The table lists the density and volume per atom of 11 crystals that contain tin, calculated with PET-OMAD-S in UPET. We take the mean atomic mass from the chemical formula. No calculation is needed for it.

```
crystal                    density (g/cm³)  volume per atom (Å³)  mean atomic mass (u)
SnPbTeSe (P2_1/m)                      7.4                  29.8                 133.1
GeSn4PbTe6 (C2/m)                      6.9                  30.5                 126.7
SnTe (zinc blende)                     4.6                  44.3                 123.2
CaSn3 (Cu3Au type)                     6.4                  25.7                  99.1
MgSnPbS3 (I4mm)                        5.4                  22.8                  74.4
SiGeSn (P-3m1)                         4.8                  25.3                  73.1
HfSnO3 (cubic perovskite)              8.3                  13.7                  69.0
K2SnCl6 (P4/mnc)                       2.7                  27.5                  45.5
Na2WSnO6 (R-3)                         6.3                  11.8                  44.5
Zn2SiSnN4 (Pc)                         5.9                  11.8                  41.7
SnSiO4 (Pc)                            3.4                  17.2                  35.1
```

The 3 crystals that contain tellurium have a mean volume per atom of 34.9 Å³, the others a mean of 19.5 Å³. The mean atomic mass and the volume per atom tend to rise together: a higher mean atomic mass usually comes with a larger volume per atom. Compare MgSnPbS3 with K2SnCl6: the mean atomic mass is 74.4 u for MgSnPbS3 and 45.5 u for K2SnCl6, while the volume per atom is 22.8 Å³ and 27.5 Å³. So the crystal with the higher mean atomic mass here has the smaller volume per atom.